Summary of Fermi velocity, volume per atom and band gap across crystals that contain aluminium

I've put the Fermi velocity, volume per atom and band gap of 13 crystals that contain aluminium into the table below. The figures come from RPBE calculations run in GPAW 26.7.0. I worked out the mean atomic mass from each formula, so it isn't a product of the calculations.

```
crystal,mean Fermi velocity (×10⁵ m/s),volume per atom (Å³),mean atomic mass (u),band gap (eV)
AlCuIr (half-Heusler),4.762,15.79,94.2,0.0
Al2Au (antifluorite),10.896,18.98,83.6,0.0
Al2Pt (antifluorite),9.922,17.88,83.0,0.0
AlSb (P4/mmm),12.495,22.92,74.4,0.0
TaAl3 (I4/mmm),3.424,16.27,65.5,0.0
Al2NiRh (P4/mmm),4.554,13.20,53.9,0.0
AlGaNi2 (P4/mmm),6.729,12.59,53.5,0.0
Al2Rh (P4/mmm),7.105,17.41,52.3,0.0
Cr2Al (I4/mmm),2.579,12.88,43.7,0.0
AlCo (CsCl type),2.958,11.93,43.0,0.0
AlFe (CsCl type),2.939,12.25,41.4,0.0
Al3Co (P4/mmm),5.696,14.54,35.0,0.0
VAl3 (I4/mmm),2.102,15.11,33.0,0.0
```

Broadly, the higher the Fermi velocity, the larger the volume per atom, though the rule is not strict. The trend breaks down for AlGaNi2 and TaAl3. Although AlGaNi2 has the higher Fermi velocity of the two (6.729 ×10⁵ m/s and 3.424 ×10⁵ m/s), its volume per atom is smaller than that of TaAl3 (12.59 Å³ and 16.27 Å³). The volume per atom ranges from 11.93 Å³ for AlCo up to 22.92 Å³ for AlSb.